Computed bulk modulus, elastic constant C11 and elastic constant C33 for crystals that contain hydrogen

Listed below are 20 crystals that contain hydrogen with their bulk modulus, elastic constant C11 and elastic constant C33, each worked out in UPET 0.3.1 with PET-OMat-S.

```
crystal    structure  bulk modulus (GPa)  C11 (GPa)  C33 (GPa)
SrSbH            R3m                27.3      46.07      38.49
LiIn2H6         P321                29.8      36.84      39.47
NaLiGaH2        I4mm                30.0      63.92      43.31
SrPH             R3m                34.8      64.45      50.42
CaGa2H2        P-3m1                47.0     111.20      61.45
Mg3H2Cl4      I4/mmm                25.2      49.75      64.38
Li4InH4         I4/m                36.6      54.75      69.46
Li2PdH4       I4/mmm                31.9      91.53      71.80
Li4GaH4         I4/m                33.6      66.18      75.68
LaHS          P4/nmm                75.4     157.26      79.28
BaSiBH          P3m1                58.0     140.79      94.01
LiAu2H6         P321                49.2      78.13      99.10
VHI         P6_3/mmc                38.6      59.54     105.99
SrCaLi2H6     P4/mmm                43.8     110.27     110.87
MgH2          rutile                49.7      71.08     129.42
NbSnH4          R-3m                90.3     185.96     138.36
LaScH4          R-3m                68.9     117.14     152.40
ZrHfV2H8        R-3m               142.0     187.63     188.91
TiNbH4          R-3m               157.4     224.55     209.93
ThFe2H2       P6/mmm               109.4     169.29     212.69
```

The bulk modulus and the elastic constant C33 mostly go up together in this table: a higher bulk modulus usually comes with a higher elastic constant C33. Not every crystal fits, though. CaGa2H2 has a higher bulk modulus than Li4GaH4 (47.0 GPa against 33.6 GPa), yet a lower elastic constant C33 (61.45 GPa against 75.68 GPa). Comparing LaHS with SrCaLi2H6 gives a further exception. Although LaHS has the higher bulk modulus of the two (75.4 GPa versus 43.8 GPa), its elastic constant C33 is lower: 79.28 GPa for LaHS and 110.87 GPa for SrCaLi2H6.